For 14 crystals that contain beryllium I ran LDA calculations in VASP 6.6.1. The table gives the resulting Debye temperature, band gap and shear modulus.

| crystal | structure | elastic Debye temperature (K) | band gap (eV) | shear modulus (GPa) |
|---|---|---|---|---|
| Be2C | antifluorite | 1712.3 | 1.20 | 247 |
| MgBe2N2 | P-3m1 | 1284.2 | 4.15 | 185 |
| Be5Pt | F-43m | 759.8 | 0.16 | 176 |
| BeGeN2 | I-42d | 858.0 | 3.11 | 148 |
| Be5Pd | F-43m | 874.1 | 0.00 | 146 |
| BePbN2 | I-42d | 448.3 | 0.22 | 82 |
| BePd | CsCl type | 439.0 | 0.00 | 75 |
| MgBe2P2 | P-3m1 | 686.5 | 0.50 | 63 |
| BeSe | zinc blende | 461.1 | 2.40 | 56 |
| CaBe2As2 | P-3m1 | 456.6 | 0.51 | 52 |
| MgBe2As2 | P-3m1 | 461.6 | 0.27 | 50 |
| ZnBe3Se4 | P-43m | 398.7 | 2.49 | 47 |
| Be2CuAs2 | P-3m1 | 366.6 | 0.00 | 39 |
| Be3CdSe3S | R3m | 359.8 | 2.47 | 38 |

The shear modulus ranges from 38 GPa for Be3CdSe3S to 247 GPa for Be2C. Crystals with a higher shear modulus mostly have a higher Debye temperature too. BePd and MgBe2As2 go against this. BePd has the higher shear modulus (75 GPa against 50 GPa), yet its Debye temperature is lower: 439.0 K against 461.6 K. I see one more departure in Be5Pt and Be5Pd. Although Be5Pt has the higher shear modulus at 176 GPa (Be5Pd: 146 GPa), the Debye temperature of Be5Pt is lower, at 759.8 K compared with 874.1 K for Be5Pd. In the series MgBe2N2 185 GPa, MgBe2P2 63 GPa, MgBe2As2 50 GPa, one element steps down its group, and the shear modulus falls at each step. With LDA, calculated band gaps usually come out smaller than measured.